**Crystals of space group P-4m2 that contain tin: Grüneisen parameter and formation energy**

In this exercise we look at 7 crystals of space group P-4m2 that contain tin. Their Grüneisen parameter and formation energy were calculated with PBEsol, using VASP, and are listed in the table.

| crystal | Grüneisen parameter at 300 K | formation energy (eV/atom) |
|---|---|---|
| GeSnPb2 | 0.396 | 0.2498 |
| Si5Sn3 | 0.558 | 0.1390 |
| Ge3Sn | 0.731 | 0.0414 |
| Ge2SnPb | 0.628 | 0.1634 |
| SiSnC2 | 0.820 | 0.3383 |
| Si2GeSn | 0.573 | 0.1104 |
| SiGe2Sn | 0.644 | 0.0649 |

Of all the crystals listed, SiSnC2 has the highest formation energy (0.3383 eV/atom) and Ge3Sn the lowest (0.0414 eV/atom). Comparing the formation energy with the Grüneisen parameter does not reveal any clear pattern here.